## Mean nearest-neighbour distance, bulk modulus and density of states near the Fermi level for a set of crystals that contain platinum

I calculated the mean nearest-neighbour distance, bulk modulus and density of states near the Fermi level of 8 crystals that contain platinum with r2SCAN+rVV10, using VASP 6.6.1, and collected the results in the table below.

| crystal | mean nearest-neighbour distance (Å) | bulk modulus (GPa) | DOS within 0.2 eV of the Fermi level (states/eV per atom) |
|---|---|---|---|
| ScPt3 (Cu3Au type) | 2.81 | 227.40 | 0.7 |
| PtTe2 (CdI2 type) | 2.70 | 56.05 | 0.4 |
| CdPt3 (Cu3Au type) | 2.83 | 221.05 | 0.9 |
| AlPt (CsCl type) | 2.65 | 209.97 | 0.3 |
| MnPt3 (Cu3Au type) | 2.76 | 238.69 | 0.7 |
| InPt3 (Cu3Au type) | 2.83 | 229.33 | 0.7 |
| PtTeSe (P3m1) | 2.61 | 57.83 | 0.3 |
| PtSe2 (CdI2 type) | 2.52 | 43.49 | 0.1 |

On the whole, a higher bulk modulus goes with a higher density of states near the Fermi level in this table. MnPt3 has a higher bulk modulus than CdPt3 (238.69 GPa against 221.05 GPa), yet its density of states near the Fermi level is lower (0.7 states/eV per atom against 0.9 states/eV per atom). I find the highest bulk modulus for MnPt3 (238.69 GPa) and the lowest bulk modulus for PtSe2 (43.49 GPa).